For 10 crystals that contain magnesium, the density and minimum direct gap were calculated with r2SCAN+D3(BJ), using the unnamed plane-wave code. The results are given in the following table.

```
crystal,structure,density (g/cm³),minimum direct gap (eV)
MgF2,rutile,3.2,8.1
MgS,R3m,2.1,4.2
MgP2O6,C2/m,3.1,6.2
Mg2ZnCdSe4,Pm,4.4,2.2
MgPSe3,R-3,4.1,2.5
MgCu2SiS4,I-42m,3.5,2.2
MgHgTe2,I-42d,5.9,1.3
MgGaInO4,R3m,5.6,3.0
MgSnO2,Imma,4.5,2.2
MgCdH4O4,C2/m,3.9,3.6
```

The density ranges from 2.1 g/cm³ for MgS to 5.9 g/cm³ for MgHgTe2. As a tendency, the crystals whose minimum direct gap is larger show a lower density. An exception is found in MgGaInO4 and MgCu2SiS4: the minimum direct gap of MgGaInO4 is larger (3.0 eV against 2.2 eV), but its density of 5.6 g/cm³ is higher than the 3.5 g/cm³ of MgCu2SiS4.